## Band gap, density, mean nearest-neighbour distance and formation energy of crystals that contain chlorine

The table below lists band gap, density, mean nearest-neighbour distance and formation energy for 12 crystals that contain chlorine, calculated with r2SCAN in VASP 6.6.1.

| crystal | structure | band gap (eV) | density (g/cm³) | mean nearest-neighbour distance (Å) | formation energy (eV/atom) |
|---|---|---|---|---|---|
| CsRbZrCl6 | F-43m | 4.1 | 3.13 | 2.74 | -2.29 |
| Cs2PdBr3Cl | Amm2 | 1.7 | 3.71 | 2.74 | -1.53 |
| Cs4ZnHgCl8 | Pm | 3.5 | 3.65 | 2.70 | -1.80 |
| CsAu2Cl3 | Cmcm | 2.2 | 5.76 | 2.67 | -0.83 |
| LiAgCl2 | R-3m | 3.1 | 4.04 | 2.63 | -1.33 |
| Li2BrCl | Imma | 6.2 | 2.91 | 2.62 | -1.95 |
| ZrPtP2Cl2 | P2/m | 0.0 | 5.58 | 2.39 | -0.60 |
| GaAuNCl | R3m | 0.0 | 8.49 | 2.37 | 0.02 |
| LiCl | zinc blende | 6.7 | 1.73 | 2.37 | -2.05 |
| Cu2HgCl4 | I-42m | 0.2 | 4.65 | 2.35 | -0.63 |
| Al2Cl5F | I4/mmm | 1.6 | 2.33 | 2.14 | -1.78 |
| LaCN2Cl | P2_1/m | 3.7 | 4.44 | 1.85 | -1.52 |

Crystals with a higher density tend to have a higher formation energy as well, though not without exceptions. CsRbZrCl6 and Al2Cl5F do not fit the tendency. The density of CsRbZrCl6 is higher (3.13 g/cm³ against 2.33 g/cm³), while its formation energy is lower (-2.29 eV/atom against -1.78 eV/atom). Formation energy ranges from -2.29 eV/atom for CsRbZrCl6 to 0.02 eV/atom for GaAuNCl.